**Maximum zone-centre phonon frequency without LO shift, mean nearest-neighbour distance and density of crystals of two elements**

Here are the maximum zone-centre phonon frequency without LO shift, mean nearest-neighbour distance and density I got for 15 crystals of two elements. All values were calculated in LAMMPS with rigid-ion Morse.

```json
[
  {"crystal": "CoO", "structure": "rock salt", "max. phonon at Γ, no LO shift (cm⁻¹)": 292.2, "mean nearest-neighbour distance (Å)": 2.121, "density (g/cm³)": 6.516},
  {"crystal": "Li2O", "structure": "antifluorite", "max. phonon at Γ, no LO shift (cm⁻¹)": 561.2, "mean nearest-neighbour distance (Å)": 2.002, "density (g/cm³)": 2.008},
  {"crystal": "SnO2", "structure": "fluorite", "max. phonon at Γ, no LO shift (cm⁻¹)": 660.2, "mean nearest-neighbour distance (Å)": 2.196, "density (g/cm³)": 7.673},
  {"crystal": "MgO", "structure": "P4_2/mnm", "max. phonon at Γ, no LO shift (cm⁻¹)": 679.2, "mean nearest-neighbour distance (Å)": 1.967, "density (g/cm³)": 2.653},
  {"crystal": "MgO", "structure": "R3m", "max. phonon at Γ, no LO shift (cm⁻¹)": 689.0, "mean nearest-neighbour distance (Å)": 1.987, "density (g/cm³)": 2.766},
  {"crystal": "TiO2", "structure": "I4_1/amd", "max. phonon at Γ, no LO shift (cm⁻¹)": 775.5, "mean nearest-neighbour distance (Å)": 1.919, "density (g/cm³)": 3.873},
  {"crystal": "GeO2", "structure": "I4_1/amd", "max. phonon at Γ, no LO shift (cm⁻¹)": 851.3, "mean nearest-neighbour distance (Å)": 1.855, "density (g/cm³)": 5.684},
  {"crystal": "TiO2", "structure": "Pbcn", "max. phonon at Γ, no LO shift (cm⁻¹)": 853.4, "mean nearest-neighbour distance (Å)": 1.911, "density (g/cm³)": 4.246},
  {"crystal": "TiO2", "structure": "Pbca", "max. phonon at Γ, no LO shift (cm⁻¹)": 863.0, "mean nearest-neighbour distance (Å)": 1.916, "density (g/cm³)": 4.089},
  {"crystal": "ZrO2", "structure": "I4_1/amd", "max. phonon at Γ, no LO shift (cm⁻¹)": 884.5, "mean nearest-neighbour distance (Å)": 2.089, "density (g/cm³)": 4.787},
  {"crystal": "GeO2", "structure": "Pa-3", "max. phonon at Γ, no LO shift (cm⁻¹)": 915.5, "mean nearest-neighbour distance (Å)": 1.939, "density (g/cm³)": 6.487},
  {"crystal": "Al2O3", "structure": "R-3c", "max. phonon at Γ, no LO shift (cm⁻¹)": 925.8, "mean nearest-neighbour distance (Å)": 1.816, "density (g/cm³)": 4.061},
  {"crystal": "TiO2", "structure": "P6_222", "max. phonon at Γ, no LO shift (cm⁻¹)": 951.3, "mean nearest-neighbour distance (Å)": 1.781, "density (g/cm³)": 2.303},
  {"crystal": "SiO2", "structure": "P4_2/mnm", "max. phonon at Γ, no LO shift (cm⁻¹)": 1038.0, "mean nearest-neighbour distance (Å)": 1.812, "density (g/cm³)": 3.981},
  {"crystal": "SiO2", "structure": "P3_221", "max. phonon at Γ, no LO shift (cm⁻¹)": 1052.2, "mean nearest-neighbour distance (Å)": 1.593, "density (g/cm³)": 2.623}
]
```

Crystals with a higher maximum zone-centre phonon frequency without LO shift mostly had a smaller mean nearest-neighbour distance. ZrO2 and TiO2 (I4_1/amd) did not fit this. The maximum zone-centre phonon frequency without LO shift of ZrO2 was higher (884.5 cm⁻¹ against 775.5 cm⁻¹), but its mean nearest-neighbour distance was larger, 2.089 Å against 1.919 Å. The lowest maximum zone-centre phonon frequency without LO shift belonged to CoO (292.2 cm⁻¹) and the highest maximum zone-centre phonon frequency without LO shift to SiO2 (P3_221) (1052.2 cm⁻¹).